Calculated band gap on the k-point mesh and maximum atomic spin moment of crystals that contain vanadium

This table holds calculated band gap on the k-point mesh and maximum atomic spin moment for 13 crystals that contain vanadium. I ran the calculations in VASP 6.6.1 at the r2SCAN level. The crystal structures come from an earlier relaxation with PBE+U. Zero stands for any gap under 0.1 eV. No calculation was needed for the mean atomic mass, since the formula fixes it.

| crystal | structure | mean atomic mass (u) | gap on the k-point mesh (eV) | max. spin moment of an atom (μB) |
|---|---|---|---|---|
| La3VSnO8 | Cmcm | 54.95 | 2.14 | 0.0 |
| Ta2VCo2O8 | C2/c | 50.67 | 0.30 | 2.6 |
| La2VNiO6 | P2_1/c | 48.34 | 0.63 | 1.6 |
| VMnCd2O6 | Cmcm | 42.67 | 0.77 | 1.8 |
| V2Cu5O6 | P1 | 39.66 | 0.00 | 1.7 |
| KVCuO3 | C2/c | 33.60 | 1.46 | 1.0 |
| V2PbP4O14 | P-1 | 31.28 | 0.00 | 1.9 |
| Ca2VSeO6 | I4/m | 30.61 | 0.40 | 0.9 |
| V8Mn2O15F5 | Amm2 | 28.41 | 0.00 | 4.1 |
| K2Na2V2O7 | P6_3/mmc | 26.00 | 3.56 | 0.0 |
| KVF6 | P4_2/mcm | 25.50 | 3.29 | 0.0 |
| LiVBO4 | Pnma | 18.96 | 1.66 | 1.1 |
| Li5VO4F | Cm | 15.33 | 0.86 | 0.9 |

Crystals with a larger band gap on the k-point mesh mostly have a smaller maximum atomic spin moment. The tendency does not hold for LiVBO4 and Ca2VSeO6. The band gap on the k-point mesh of LiVBO4 is larger (1.66 eV against 0.40 eV), but its maximum atomic spin moment (1.1 μB) is larger than that of Ca2VSeO6 (0.9 μB). Compared with V2Cu5O6, Ta2VCo2O8 is also out of line. Its band gap on the k-point mesh is larger (0.30 eV against 0.00 eV), whereas its maximum atomic spin moment is larger (2.6 μB against 1.7 μB).

Whether all of these crystals can actually be made is not settled by calculations like these, and some exist only on paper.